I have now computed mean nearest-neighbour distance, surface energy, work function and density of states near the Fermi level for 6 films with (0001) faces with WC, running SIESTA, and the results are collected in the following table.

| crystal | crystal structure | film | mean nearest-neighbour distance (Å) | surface energy (J/m²) | work function (eV) | DOS within 0.2 eV of the Fermi level (states/eV per atom) |
|---|---|---|---|---|---|---|
| Pb(0001) | hcp | 8.8 Å | 3.5024 | 0.494 | 3.893 | 0.933 |
| Ag3Sn(0001) | P6_3/mmc | 9.5 Å | 2.9322 | 0.850 | 4.385 | 0.290 |
| Li3Ag(0001) | P6_3/mmc | 7.0 Å | 2.7529 | 0.797 | 3.091 | 0.509 |
| CoNi2(0001) | P-3m1 | 12.0 Å | 2.4248 | 2.461 | 4.899 | 1.262 |
| Fe3Ni2(0001) | R-3m | 8.1 Å | 2.3225 | 2.898 | 3.410 | 1.269 |
| Ti2O3(0001) | R-3c | 9.3 Å | 1.9252 | 1.967 | 2.555 | 1.014 |

Broadly, a crystal with a higher surface energy also has a higher density of states near the Fermi level in these results. The trend fails for Ag3Sn(0001) and Pb(0001). Ag3Sn(0001) leads in surface energy, 0.850 J/m² to 0.494 J/m², and yet its density of states near the Fermi level of 0.290 states/eV per atom is lower than the 0.933 states/eV per atom of Pb(0001). Of the crystals in the table, Fe3Ni2(0001) has the highest density of states near the Fermi level (1.269 states/eV per atom) and Ag3Sn(0001) the lowest density of states near the Fermi level (0.290 states/eV per atom).